We calculated volume per atom, maximum atomic spin moment and density for 10 crystals of space group R-3 with PBEsol, running the unnamed code. The values follow.

| crystal | volume per atom (Å³) | max. spin moment of an atom (μB) | density (g/cm³) |
|---|---|---|---|
| CaLa2MnO6 | 12.8 | 2.50 | 6.1 |
| La2TiInO6 | 13.0 | 0.57 | 6.9 |
| Ba2SrRuS6 | 24.9 | 1.14 | 4.4 |
| NiAuF6 | 12.8 | 1.35 | 6.0 |
| La2InFeO6 | 12.9 | 3.88 | 7.0 |
| TiFeO3 | 10.1 | 3.32 | 5.0 |
| FeNiC2O6 | 9.1 | 3.47 | 4.3 |
| La2MgMnO6 | 11.4 | 2.46 | 6.6 |
| Ba2SrRuO6 | 15.2 | 1.06 | 6.1 |
| CuGeO3 | 9.8 | 0.63 | 6.3 |

No clear link between density and volume per atom appears here. The density is obtained by dividing the mean atomic mass (u) by the volume per atom (Å³) and multiplying by 1.6605 to get g/cm³. Density ranges from 4.3 g/cm³ for FeNiC2O6 to 7.0 g/cm³ for La2InFeO6.

Not all of these crystals are necessarily possible to make, which these calculations cannot show, and some exist only on paper.